This brief covers 19 point defects in crystals that contain indium. For each, it gives change in volume per atom and distance to the site's neighbours. The values come from PBEsol calculations run in VASP 6.6.1.

| crystal | crystal structure | defect | change in volume (%) | mean distance to neighbours (Å) |
|---|---|---|---|---|
| GaInSbP | Pmm2 | 25% Ge | -3.36 | 2.53 |
| In2SbP | P3m1 | Zn-doped, cell of 36 atoms | -1.65 | 2.53 |
| Ca2Mg3In | R-3m | Cd-doped, cell of 24 atoms | -0.94 | 3.01 |
| In3SbAs2 | Cm | Mg-doped, cell of 24 atoms | -0.73 | 2.68 |
| GaIn2P3 | P3m1 | Zn-doped, cell of 36 atoms | -0.33 | 2.41 |
| Sc2AlIn3N6 | Pm | Si-doped, cell of 24 atoms | -0.27 | 2.17 |
| InAs | I-4m2 | 25% Cd, −1.5% biaxial strain in the (001) plane | -0.20 | 2.61 |
| GaInSe2 | P4/mmm | 25% Si | -0.02 | 2.74 |
| In3Au2Pd | Cmmm | Pt-doped, cell of 36 atoms | 0.08 | 2.85 |
| InAlSb2 | P-4m2 | 12.5% Cd, −2.25% biaxial strain in the (001) plane | 0.32 | 2.76 |
| InCuO2 | P6_3/mmc | Pd-doped, cell of 32 atoms | 0.36 | 1.99 |
| AlIn4P5 | I-4 | As-doped, cell of 30 atoms | 0.68 | 2.60 |
| YSc2In2N5 | R-3m | 6.67% C | 0.73 | 2.36 |
| In2Ge2O7 | Fd-3m | Sn-doped, cell of 44 atoms | 0.81 | 2.13 |
| Ga2In3As4P | R3m | Pb-doped, cell of 30 atoms | 1.49 | 2.70 |
| In5AsP4 | R3m | 8.33% Sn | 2.01 | 2.73 |
| In8Sb3As2P3 | Pm | 12.5% Pb | 2.44 | 2.84 |
| In4As3P | Pmm2 | Te-doped, cell of 32 atoms | 2.48 | 2.88 |
| AlIn2N3 | P-3m1 | 25% Sn | 2.67 | 2.31 |

Knowing the change in volume per atom of a crystal here says little about its distance to the site's neighbours.